# Computed minimum direct gap and formation energy of crystals of three elements

Listed below are 15 crystals of three elements together with their minimum direct gap and formation energy. The values come from PBEsol calculations performed in GPAW 26.7.0.

\begin{tabular}{lrr}
\hline
crystal & minimum direct gap (eV) & formation energy (eV/atom) \\
\hline
YNbO4 (C2/c) & 3.71 & -3.282 \\
LuTaO4 (P2/c) & 4.30 & -3.270 \\
MgTiO3 (R-3c) & 2.43 & -2.909 \\
Ti2GeO6 (C2) & 3.85 & -2.526 \\
Mg3ZnO4 (C2/m) & 3.66 & -2.421 \\
HfSnO3 (cubic perovskite) & 1.70 & -2.418 \\
TaNO (C2/m) & 2.41 & -1.944 \\
Y4InN5 (Immm) & 0.80 & -1.454 \\
Ca3H2I4 (I4/mmm) & 2.56 & -1.216 \\
Na2CuBr3 (P-3m1) & 1.38 & -1.162 \\
RbKO (P4/nmm) & 1.54 & -0.919 \\
LiInSe2 (R-3m) & 1.04 & -0.813 \\
CsGaSe3 (P2\_1/c) & 1.69 & -0.778 \\
AlInP2 (F-43m) & 1.18 & -0.378 \\
ZrSi5Ge6 (C2) & 0.40 & 0.181 \\
\hline
\end{tabular}

Of all entries, ZrSi5Ge6 shows the highest formation energy (0.181 eV/atom). At the other end stands YNbO4, with -3.282 eV/atom. In general, the formation energy falls as the minimum direct gap rises, though not in every case. A case that does not fit is the comparison of CsGaSe3 (minimum direct gap 1.69 eV, formation energy -0.778 eV/atom) with Y4InN5 (minimum direct gap 0.80 eV, formation energy -1.454 eV/atom), where the larger minimum direct gap is accompanied by a higher formation energy.